## Films with (001) faces: mean nearest-neighbour distance, work function and surface energy

In the following table, 18 films with (001) faces are compared by their mean nearest-neighbour distance, work function and surface energy. These values come from calculations with PBE in VASP.

| crystal | crystal structure | film | mean nearest-neighbour distance (Å) | work function (eV) | surface energy (J/m²) |
|---|---|---|---|---|---|
| Ni3Bi4(001) | C2/m | 5.5 Å | 2.660 | 3.9 | 0.20 |
| In(001) | fcc | 16.8 Å | 3.365 | 3.8 | 0.35 |
| PdSb2(001) | Pa-3 | 9.8 Å | 2.661 | 4.4 | 0.50 |
| Mg2Cd(001) | Cmcm | 5.0 Å | 3.077 | 3.8 | 0.55 |
| Au(001) | fcc | 4.2 Å | 2.905 | 5.4 | 0.90 |
| Ti2Sb(001) | I4/mmm | 14.8 Å | 2.781 | 3.5 | 0.91 |
| Ag2Pd(001) | Immm | 4.3 Å | 2.812 | 4.4 | 0.98 |
| Cu(001) | fcc | 5.5 Å | 2.538 | 4.6 | 1.45 |
| Pd(001) | fcc | 5.8 Å | 2.762 | 5.1 | 1.53 |
| NiPd(001) | Pmmn | 10.8 Å | 2.534 | 4.6 | 1.56 |
| Pd3Pt2(001) | Immm | 20.9 Å | 2.758 | 4.9 | 1.63 |
| YIn2N3(001) | Immm | 19.9 Å | 2.318 | 4.8 | 1.90 |
| CoSi(001) | P2_13 | 8.9 Å | 2.310 | 4.5 | 1.91 |
| FeCoNi(001) | P2/m | 18.2 Å | 2.439 | 5.0 | 2.35 |
| TiTa2Si4Ge2(001) | C222 | 13.4 Å | 2.594 | 4.2 | 2.41 |
| Ta(001) | bcc | 13.3 Å | 2.812 | 3.8 | 2.46 |
| CoB(001) | Pnma | 5.9 Å | 1.887 | 5.1 | 3.04 |
| HfTa2C3(001) | Immm | 14.4 Å | 2.223 | 4.2 | 3.58 |

Looking at the surface energy, the two ends of the range are HfTa2C3(001) with 3.58 J/m² and Ni3Bi4(001) with 0.20 J/m². In most cases, a crystal with a larger mean nearest-neighbour distance has a lower surface energy. Ta(001) departs from this tendency: its mean nearest-neighbour distance is larger than that of Cu(001) (2.812 Å against 2.538 Å), yet its surface energy is higher (2.46 J/m² against 1.45 J/m²). The mean surface energy is 2.82 J/m² for the 3 crystals that contain tantalum and 1.32 J/m² for the others.